Crystals that contain caesium and their calculated heat capacity at 300 K and refractive index

I used VASP 6.6.1 with PBEsol to calculate the heat capacity at 300 K and refractive index of 12 crystals that contain caesium, and the table lists the results.

\begin{tabular}{lrr}
\hline
crystal & isobaric heat capacity at 300 K (J/(K·mol of atoms)) & long-wavelength refractive index \\
\hline
Cs2NaInF6 (Fm-3m) & 23.82 & 1.54 \\
CsK3F4 (Pm-3m) & 25.54 & 1.46 \\
CsRbF2 (P4/mmm) & 25.68 & 1.60 \\
CsRb3Cl4 (Pm-3m) & 25.90 & 1.56 \\
CsCl (rock salt) & 25.91 & 1.58 \\
Cs3RbCl4 (Pm-3m) & 26.01 & 1.57 \\
CsK3Br4 (Pm-3m) & 26.24 & 1.62 \\
CsI (rock salt) & 26.32 & 1.69 \\
CsRbI2 (P4/mmm) & 26.35 & 1.85 \\
CsCl (CsCl type) & 27.07 & 1.72 \\
CsBr (CsCl type) & 27.23 & 1.78 \\
Cs2RbI3 (P-3m1) & 27.51 & 1.86 \\
\hline
\end{tabular}

Where one crystal has a higher heat capacity at 300 K than another, its refractive index is in most cases higher too. Compared with CsRbF2, Cs3RbCl4 has a higher heat capacity at 300 K, 26.01 J/(K·mol of atoms) against 25.68 J/(K·mol of atoms). Its refractive index, however, is lower: 1.57 for Cs3RbCl4 and 1.60 for CsRbF2. Crystals that contain iodine, of which there are 3, average 1.80 in refractive index, while the others average 1.60.